## Results for crystals of three elements: densities of states near the Fermi level

Below you will find densities of states near the Fermi level of 19 crystals of three elements. The numbers come from RPBE calculations run in SIESTA 5.4.2. The geometries were taken as relaxed with PBE, a different method from the one used for these results. The mean atomic mass in the table is not a calculated result. It follows directly from the formula.

| crystal | structure | mean atomic mass (u) | DOS within 0.2 eV of the Fermi level (states/eV per atom) |
|---|---|---|---|
| TaWMo | Fmm2 | 153.58 | 0.49 |
| Ta2WMo2 | Cm | 147.53 | 0.54 |
| TaCoRe | P3m1 | 142.03 | 0.95 |
| NiPtGe2 | Pmn2_1 | 99.76 | 0.33 |
| NiPtGe2 | Pmc2_1 | 99.76 | 0.28 |
| Ta2NbN3 | P-62m | 82.80 | 0.04 |
| NiPdGe | P4/nmm | 79.25 | 0.18 |
| GePb3C6 | Cm | 76.63 | 0.28 |
| YMnAs2 | P4/nmm | 73.42 | 0.46 |
| NbMoN2 | P-6m2 | 54.22 | 0.42 |
| CoMo2S4 | C2/m | 54.15 | 0.52 |
| Nb3Mo2N5 | C2/m | 54.07 | 0.50 |
| GeSn3C6 | Cm | 50.08 | 0.24 |
| FeCoP | Amm2 | 48.58 | 0.51 |
| SrRuO3 | I4/mcm | 47.34 | 0.42 |
| Ti4CS | I-4m2 | 39.26 | 0.56 |
| CoNi2Si6 | I4/mmm | 38.31 | 0.17 |
| TiNbO4 | I-4m2 | 34.13 | 0.57 |
| CaAl2C2 | P2/m | 23.61 | 0.27 |

- Of all the crystals listed, TaCoRe has the highest density of states near the Fermi level (0.95 states/eV per atom) and Ta2NbN3 the lowest (0.04 states/eV per atom).
- Knowing the mean atomic mass of a crystal here tells you little about its density of states near the Fermi level.
- If we split the table, the 4 crystals that contain nickel come to 0.24 states/eV per atom on average for density of states near the Fermi level, and the remaining ones to 0.45 states/eV per atom.